Crystals that contain iodine compared by mean nearest-neighbour distance and band gap

For 9 crystals that contain iodine, the mean nearest-neighbour distance and band gap below were calculated with PBE+D3(BJ) in the unnamed plane-wave code.

| crystal | structure | mean nearest-neighbour distance (Å) | band gap (eV) |
|---|---|---|---|
| InCuI4 | R-3m | 2.93 | 0.00 |
| InCuI4 | P3m1 | 2.93 | 0.00 |
| LaYI2O2 | Imma | 2.64 | 3.52 |
| La2I3Cl3 | Amm2 | 3.03 | 1.88 |
| AgSbI4 | P3m1 | 3.05 | 0.00 |
| WPI | P6_3mc | 2.55 | 0.00 |
| Ta3SeI7 | P6_3mc | 2.74 | 0.55 |
| AgBiPI | R3m | 2.81 | 0.00 |
| As4P3I3 | Cm | 2.47 | 0.00 |

Mean nearest-neighbour distance and band gap show no clear relation in this table. For La2I3Cl3 and AgSbI4, the mean nearest-neighbour distance is close (3.03 Å, 3.05 Å), while the band gap is not (1.88 eV, 0.00 eV).

PBE+D3(BJ) usually gives band gaps below the measured values.